# Calculated mean nearest-neighbour distance and maximum zone-centre phonon frequency without LO shift of crystals that contain thallium

Here I report calculated mean nearest-neighbour distance and maximum zone-centre phonon frequency without LO shift for 7 crystals that contain thallium. All values come from PBEsol calculations carried out in VASP 6.6.1.

| crystal | structure | mean nearest-neighbour distance (Å) | max. phonon at Γ, no LO shift (cm⁻¹) |
|---|---|---|---|
| Tl3AsO3 | R3m | 2.14 | 635 |
| KNa2TlF6 | Fm-3m | 2.40 | 501 |
| TlCd2AgSe4 | I-42m | 2.62 | 189 |
| TlS | I4/mcm | 2.75 | 295 |
| TlAgI2 | I4/mcm | 3.01 | 137 |
| TlCl | rock salt | 3.17 | 77 |
| ScTlTe2 | P4/mmm | 3.25 | 105 |

As a rule, though not without exceptions, the crystals with a larger mean nearest-neighbour distance are those whose maximum zone-centre phonon frequency without LO shift is lower. An exception: TlS has a larger mean nearest-neighbour distance than TlCd2AgSe4 (2.75 Å against 2.62 Å), yet its maximum zone-centre phonon frequency without LO shift of 295 cm⁻¹ is higher than the 189 cm⁻¹ of TlCd2AgSe4.